Density of states near the Fermi level and density computed for crystals of space group C2/m

Calculated values of density of states near the Fermi level and density for 11 crystals of space group C2/m follow. Method: PBEsol, program: unnamed code.

```
crystal,DOS within 0.2 eV of the Fermi level (states/eV per atom),density (g/cm³)
InSb,0.518,7.512
Co3Se4,0.794,7.643
Zr2Cu,0.996,7.243
Ta2I,0.896,13.252
Cu5Pt,0.328,11.739
TaNbC2,0.347,11.265
Ti2CN,0.319,5.276
Al4Co3,0.553,5.441
Cr2CoSe4,0.495,6.606
TaPt5,0.664,20.952
TiNi4Mo,0.681,8.827
```

Density of states near the Fermi level and density look unrelated across these entries. Zr2Cu has the highest density of states near the Fermi level in the table, 0.996 states/eV per atom, and Ti2CN the lowest, 0.319 states/eV per atom.